### Table of change in volume per atom and distance to the site's neighbours for point defects in crystals that contain cadmium

For 11 point defects in crystals that contain cadmium, change in volume per atom and distance to the site's neighbours were calculated with MACE-MPA-0 in MACE 0.3.16 and are tabulated below.

```
crystal,crystal structure,defect,change in volume (%),mean distance to neighbours (Å)
Cd5Te3Se2,I-4m2,10% Sb,2.978,3.077
Mg2Cd4Se3S3,P-3m1,"Br-doped, cell of 36 atoms",2.111,2.917
CdCuAgSiTe4,I-4,12.5% Pb,1.921,3.087
CdHgTeSe,Pmm2,12.5% Cl,0.819,3.136
MgCd2Se3,P3m1,"As-doped, cell of 36 atoms",0.155,2.601
Cd3Hg3Te4S2,Pm,"Cl-doped, cell of 24 atoms",-0.433,2.993
Cd3As2,P4_2/nmc,"S-doped, cell of 40 atoms",-0.493,2.854
MgZn6CdO8,Cm,16.7% Al,-0.878,1.823
Al2CdTe4,I4_1/amd,"Ag-doped, cell of 28 atoms",-0.933,2.777
CdSnSb2,R3m,"Ga-doped, cell of 28 atoms",-1.034,2.689
Li2Mn3CdO8,R-3m,"Be-doped, cell of 28 atoms",-1.057,1.631
```

Values of distance to the site's neighbours run from 1.631 Å (Be-doped Li2Mn3CdO8) up to 3.136 Å (CdHgTeSe with 12.5% Cl). Where the distance to the site's neighbours is larger, the change in volume per atom is usually larger too. Compared with Cd5Te3Se2 with 10% Sb, CdHgTeSe with 12.5% Cl has a larger distance to the site's neighbours (3.136 Å, 3.077 Å) and still a smaller change in volume per atom (0.819 %, 2.978 %). In a further exception, the distance to the site's neighbours of S-doped Cd3As2 is larger than that of As-doped MgCd2Se3, 2.854 Å against 2.601 Å, while its change in volume per atom is smaller, -0.493 % against 0.155 %.